I ran PBEsol+D3 calculations in SIESTA 5.4.2 for 8 crystals that contain sodium and collected their minimum direct gap, density and mean nearest-neighbour distance in the table below.

| crystal | minimum direct gap (eV) | density (g/cm³) | mean nearest-neighbour distance (Å) |
|---|---|---|---|
| NaI (rock salt) | 3.95 | 4.0 | 3.1561 |
| CsNa2As (Heusler) | 0.63 | 3.8 | 3.3088 |
| NaBr (rock salt) | 4.31 | 3.4 | 2.9379 |
| NaMgF3 (Cmcm) | 6.70 | 3.1 | 2.0553 |
| Na2O (Pn-3m) | 0.66 | 1.7 | 2.1540 |
| Rb2NaAlF6 (Fm-3m) | 7.11 | 4.0 | 2.0981 |
| CsNa2P (Heusler) | 1.02 | 3.3 | 3.2435 |
| Na2Te (antifluorite) | 2.21 | 3.1 | 3.1045 |

Sorting by mean nearest-neighbour distance roughly reverses the order by minimum direct gap, since larger mean nearest-neighbour distances tend to come with smaller minimum direct gaps. An exception is NaI: its mean nearest-neighbour distance is larger than that of Na2O (3.1561 Å against 2.1540 Å), yet its minimum direct gap is larger (3.95 eV against 0.66 eV).